The table below lists the formation energy and mean nearest-neighbour distance of 10 crystals that contain arsenic, calculated with PBE+D3(BJ) in GPAW. The column with the mean atomic mass is derived from the formula, not from the calculated results.

| crystal | formation energy (eV/atom) | mean nearest-neighbour distance (Å) | mean atomic mass (u) |
|---|---|---|---|
| Sc3AsTe5Se (Cm) | -0.88 | 2.83 | 92.7 |
| TaV2AsS6 (Cm) | -0.81 | 2.27 | 55.0 |
| TaInAs2Cl2 (Pm) | -0.40 | 2.55 | 86.1 |
| AlGaSbAs (Pmm2) | -0.20 | 2.53 | 73.3 |
| MnCdAsCl (P-6m2) | -0.18 | 2.62 | 69.4 |
| In3SbAs2 (I-4m2) | -0.12 | 2.68 | 102.7 |
| As2Se3 (P2_1/c) | -0.09 | 2.44 | 77.4 |
| Sb2As2Te5Se (Pm) | -0.07 | 2.85 | 111.0 |
| SbAsP2 (P1) | 0.08 | 2.43 | 64.7 |
| AlB5As6 (Amm2) | 0.51 | 1.98 | 44.2 |

The largest mean nearest-neighbour distance in the table is found for Sb2As2Te5Se (2.85 Å), and the smallest mean nearest-neighbour distance for AlB5As6 (1.98 Å). Mean atomic mass and mean nearest-neighbour distance follow each other loosely: the crystals with a higher mean atomic mass are mostly those with a larger mean nearest-neighbour distance. A counterexample is given by As2Se3 and MnCdAsCl. Although As2Se3 has the higher mean atomic mass (77.4 u against 69.4 u), a smaller mean nearest-neighbour distance is obtained for it (2.44 Å against 2.62 Å). These results say nothing about whether all the crystals can be produced. Some of them are purely hypothetical.